We consider 20 crystals of four elements. Their density, formation energy and volume per atom were calculated with GPAW 26.7.0 at the PBE level and are listed below.

| crystal | structure | density (g/cm³) | formation energy (eV/atom) | volume per atom (Å³) |
|---|---|---|---|---|
| BaSrCa4F12 | C2/m | 3.649 | -3.868 | 15.50 |
| HfWCN | R3m | 14.358 | -0.670 | 11.23 |
| ZrTiPb2O6 | I4mm | 7.624 | -2.376 | 14.15 |
| Si2GeSnC2 | P3m1 | 4.743 | 0.408 | 15.84 |
| BaSn2PbO6 | P4/mmm | 7.905 | -1.749 | 14.24 |
| BaFeSnTe4 | I-4 | 5.093 | -0.456 | 38.30 |
| Na2Pt4Se3S3 | Cm | 7.113 | -0.590 | 22.56 |
| Be2CdHgS4 | P3m1 | 4.771 | -0.592 | 19.98 |
| TaW2Mo3C6 | P3m1 | 11.846 | -0.209 | 10.61 |
| MgZr4GeC2 | P-6m2 | 5.663 | -0.698 | 17.81 |
| Y4SbAsS3 | P-6m2 | 4.562 | -1.589 | 26.23 |
| Ba2TaRuO6 | Fm-3m | 7.955 | -2.433 | 13.62 |
| Co2NiCu4Pt | P4mm | 10.658 | 0.038 | 12.19 |
| GaNiCuAu | F-43m | 11.541 | -0.119 | 13.99 |
| KNaPdH4 | I-4m2 | 2.480 | -0.251 | 16.50 |
| Zr4ZnGeC2 | P-6m2 | 6.495 | -0.729 | 16.84 |
| CoNiSi2Ge2 | P4/mmm | 6.201 | -0.287 | 14.24 |
| Ti3Co3Si2Ge | P-6 | 6.256 | -0.728 | 13.25 |
| HfSi5Ge2C4 | Pmm2 | 4.868 | 0.164 | 14.56 |
| GaAgSeS | I2_12_12_1 | 4.994 | -0.482 | 23.99 |

A tendency can be seen in the table: a higher density mostly comes with a smaller volume per atom. An exception is BaFeSnTe4. Its density of 5.093 g/cm³ exceeds the 2.480 g/cm³ of KNaPdH4, but its volume per atom, 38.30 Å³, is larger than that of KNaPdH4, 16.50 Å³. The mean atomic mass of BaFeSnTe4 is 117 u, whereas that of KNaPdH4 is 25 u. This difference outweighs the larger volume per atom of BaFeSnTe4 and makes it the denser crystal. With density values of 5.093 g/cm³ and 4.994 g/cm³, BaFeSnTe4 and GaAgSeS are close in this respect. Their volumes per atom, 38.30 Å³ and 23.99 Å³, are not. PBE usually gives volumes slightly larger than measured, and hence densities that are slightly too low.